# Effective hole mass, energy above the bulk and band gap of sheets that contain sulfur from calculation

Here we gather the calculated effective hole mass, energy above the bulk and band gap of 10 sheets that contain sulfur. Every value was obtained with rev-vdW-DF2 using VASP 6.6.1.

```
crystal              form  hole mass (mₑ)  energy above the bulk (J/m²)  band gap (eV)
GaInS2       single layer             3.3                          0.27          1.882
Mo2SeS3      single layer             0.6                          0.37          1.668
W2TeS3       single layer             0.5                          0.38          1.594
WS2              3 layers             0.8                          0.39          1.208
W3Se2S4          2 layers             1.3                          0.39          1.181
ZrS2             2 layers             0.3                          0.34          1.026
ZnSnSeS          3 layers             1.7                          0.31          0.990
Sn4SeS3          2 layers             0.2                          0.51          0.703
Ge5Sn3Se4S4      2 layers             0.3                          0.51          0.378
Zr2Se3S          3 layers             0.2                          0.33          0.364
```

On the whole, the effective hole mass and the band gap rise together: where the effective hole mass is larger, the band gap is mostly larger too, with some exceptions. A counterexample is provided by ZnSnSeS, whose effective hole mass of 1.7 mₑ is larger than the 0.5 mₑ of W2TeS3, while its band gap (0.990 eV) is nevertheless smaller than the 1.594 eV of W2TeS3. Another case runs against the tendency too. The effective hole mass of W3Se2S4 is larger than that of Mo2SeS3, 1.3 mₑ as against 0.6 mₑ, but W3Se2S4 shows a smaller band gap, 1.181 eV as opposed to 1.668 eV.